# Table of volume per atom and maximum zone-centre phonon frequency without LO shift for crystals that contain hafnium

We calculate the volume per atom and maximum zone-centre phonon frequency without LO shift of 7 crystals that contain hafnium with PBEsol, using SIESTA, and collect the results in the table below. You do not need a calculation for the mean atomic mass, since the formula already gives it.

```
crystal           volume per atom (Å³)  max. phonon at Γ, no LO shift (cm⁻¹)  mean atomic mass (u)
Zr3HfS8 (P-43m)                   20.0                                   384                 59.05
HfSe (WC type)                    19.1                                   215                128.73
HfPt (CsCl type)                  17.8                                   107                186.79
HfCu2P2 (P-3m1)                   15.0                                   365                 73.51
HfPbO3 (P4mm)                     14.1                                   571                 86.74
HfTiO4 (I-4m2)                    12.6                                   690                 48.39
HfGeO4 (Cmmm)                     11.1                                   790                 52.52
```

The maximum zone-centre phonon frequency without LO shift and the volume per atom mostly move in opposite directions: where the maximum zone-centre phonon frequency without LO shift is higher, the volume per atom is usually smaller. Zr3HfS8 does not fit this tendency: its maximum zone-centre phonon frequency without LO shift is higher than that of HfPt (384 cm⁻¹ against 107 cm⁻¹), yet its volume per atom is larger, 20.0 Å³ against 17.8 Å³.

The mean volume per atom is 12.6 Å³ for the 3 crystals that contain oxygen and 18.0 Å³ for the rest. Of all entries, Zr3HfS8 shows the largest volume per atom (20.0 Å³) and HfGeO4 the smallest (11.1 Å³).